Listed here are 13 point defects in crystals that contain oxygen together with their distance to the site's neighbours and substitution energy, each obtained from a SevenNet-l3i5 calculation in SevenNet.

| crystal | crystal structure | defect | mean distance to neighbours (Å) | substitution energy (eV) |
|---|---|---|---|---|
| La3SbO3 | C2/m | Si-doped, cell of 28 atoms | 3.79 | 1.9 |
| Ba2IrO4 | I4/mmm | S-doped, cell of 35 atoms | 2.35 | 1.8 |
| SrO | rock salt | Lu-doped, cell of 32 atoms | 2.33 | -1.1 |
| Mg4ZnO5 | R-3m | Au-doped, cell of 40 atoms | 2.31 | 4.3 |
| HfPbO3 | Pbam | Sb-doped, cell of 40 atoms | 2.30 | 1.1 |
| ScInSi2O7 | C2 | Sn-doped, cell of 44 atoms | 2.28 | 1.1 |
| SrPd3O4 | Pm-3n | F-doped, cell of 32 atoms | 2.23 | -0.7 |
| LaYAl2O6 | R32 | Hf-doped, cell of 40 atoms | 2.18 | 2.6 |
| MgO | I4/mmm | N-doped, −1.2% biaxial strain in the (001) plane, cell of 32 atoms | 2.12 | 5.6 |
| Si2N2O | Cmc2_1 | Sb-doped, cell of 30 atoms | 2.03 | 5.7 |
| BaSrTi2O6 | I4mm | N-doped, cell of 40 atoms | 1.88 | 4.9 |
| AlBO3 | R-3c | Zn-doped, cell of 40 atoms | 1.80 | 5.9 |
| HfSiO4 | I4_1/amd | N-doped, cell of 36 atoms | 1.71 | 5.5 |

On the whole, the distance to the site's neighbours runs against the substitution energy. Where the substitution energy is higher, the distance to the site's neighbours is usually smaller. Among the crystals that break the pattern are Si-doped La3SbO3 and F-doped SrPd3O4, where a higher substitution energy for Si-doped La3SbO3 (1.9 eV against -0.7 eV) goes with a larger distance to the site's neighbours (3.79 Å against 2.23 Å). The 3 crystals that contain strontium have a mean substitution energy of 1.0 eV, while the remaining ones average 3.5 eV.